### Maximum atomic spin moment and substitution energy of point defects in crystals that contain nitrogen

The table below lists the maximum atomic spin moment and substitution energy of 14 point defects in crystals that contain nitrogen, all calculated with r2SCAN in VASP.

| crystal | crystal structure | defect | max. spin moment of an atom (μB) | substitution energy (eV) |
|---|---|---|---|---|
| BN | – | S-doped, sheet, cell of 32 atoms | 0.10 | 5.038 |
| Si3Sn3N8 | C2 | Ga-doped, cell of 28 atoms | 0.13 | 2.244 |
| ZnGeN2 | P3m1 | Sb-doped, cell of 36 atoms | 0.16 | 2.334 |
| YSc5In2N8 | R3m | Si-doped, cell of 48 atoms | 0.17 | 5.784 |
| AlGa2In3N6 | Cm | Hg-doped, cell of 36 atoms | 0.22 | 4.697 |
| GaInN2 | R3m | C-doped, cell of 28 atoms | 0.24 | 3.473 |
| ScInN2 | P2/m | C-doped, cell of 24 atoms | 0.26 | 3.539 |
| SiGeSnN4 | P2_1/m | Ga-doped, cell of 28 atoms | 0.26 | -0.275 |
| AlN | rock salt | Si-doped, cell of 54 atoms | 0.35 | 5.122 |
| Si3N4 | P31c | Cd-doped, cell of 28 atoms | 0.39 | 8.668 |
| Si2GeN4 | P2_1/m | C-doped, cell of 28 atoms | 0.39 | 3.522 |
| CuCSN | R3m | Ni-doped, cell of 32 atoms | 0.72 | 0.504 |
| Ge3N4 | P31c | V-doped, cell of 28 atoms | 0.95 | -1.168 |
| Ti3CrN4 | P4/mmm | Cl-doped, cell of 32 atoms | 2.76 | 4.178 |

The table spans maximum atomic spin moment values from 0.10 μB for S-doped BN up to 2.76 μB for Cl-doped Ti3CrN4. No clear pattern connects maximum atomic spin moment with substitution energy across the table. All defects are neutral, and their energies refer to atoms exchanged with the pure elements.